# Crystals of space group P4/mmm: volume per atom, formation energy and density

We start with a table of 13 crystals of space group P4/mmm. Its columns show the volume per atom, formation energy and density, each calculated with the unnamed plane-wave code at the r2SCAN level.

```
crystal	volume per atom (Å³)	formation energy (eV/atom)	density (g/cm³)
TaMo3	16.2	-0.132	12.048
NbMoGe4	15.6	-0.171	8.493
ZnNi	11.6	-0.250	8.913
GaNi5As	11.9	-0.286	8.732
Sc5NiAg4	19.0	-0.310	6.232
Li2MgBi	20.9	-0.391	4.899
Al4CuIr5	13.3	-0.822	14.146
Th2SiGeTe2	27.1	-1.082	8.361
Zn3SnO4	11.7	-1.157	6.712
K2PdBr4	34.1	-1.452	3.513
ZrTi3N4	10.2	-1.892	5.893
Ba2AlSbO6	12.9	-2.648	6.712
KSrTi2O6	12.0	-2.964	4.403
```

- Of the crystals in the table, Al4CuIr5 has the highest density, at 14.146 g/cm³, and K2PdBr4 has the lowest, at 3.513 g/cm³.
- As a rule, crystals with a higher density also have a higher formation energy, though there are exceptions.
- Compare Al4CuIr5 with NbMoGe4. Although Al4CuIr5 has the higher density of the two (14.146 g/cm³ and 8.493 g/cm³), its formation energy of -0.822 eV/atom is lower than the -0.171 eV/atom of NbMoGe4.
- Ba2AlSbO6 and Li2MgBi form another exception: Ba2AlSbO6 has the higher density (6.712 g/cm³ against 4.899 g/cm³), yet its formation energy of -2.648 eV/atom is lower than that of Li2MgBi, which is -0.391 eV/atom.